For 6 crystals of space group P4/mmm we calculated the volume per atom, elastic constant C13, net spin moment per atom and Debye temperature with r2SCAN, running the unnamed code, and the results are summarised below.

| crystal | volume per atom (Å³) | C13 (GPa) | net moment per atom (μB) | elastic Debye temperature (K) |
|---|---|---|---|---|
| FeNiPd2 | 13.27 | 162.57 | 1.2 | 392 |
| VAu3 | 16.85 | 129.83 | 0.0 | 207 |
| Gd4BiSbN4 | 21.65 | 33.76 | 2.5 | 185 |
| Al6Co3PtRu2 | 12.54 | 136.51 | 0.1 | 533 |
| TiAlAg2 | 16.62 | 99.64 | 0.3 | 336 |
| Mn4Co3Pd | 12.40 | 129.77 | 2.2 | 481 |

The Debye temperature ranges from 185 K for Gd4BiSbN4 to 533 K for Al6Co3PtRu2. On the whole, the volume per atom is smaller where the Debye temperature is higher. One exception is Al6Co3PtRu2, whose Debye temperature of 533 K is higher than the 481 K of Mn4Co3Pd, whilst its volume per atom, 12.54 Å³, is larger than 12.40 Å³.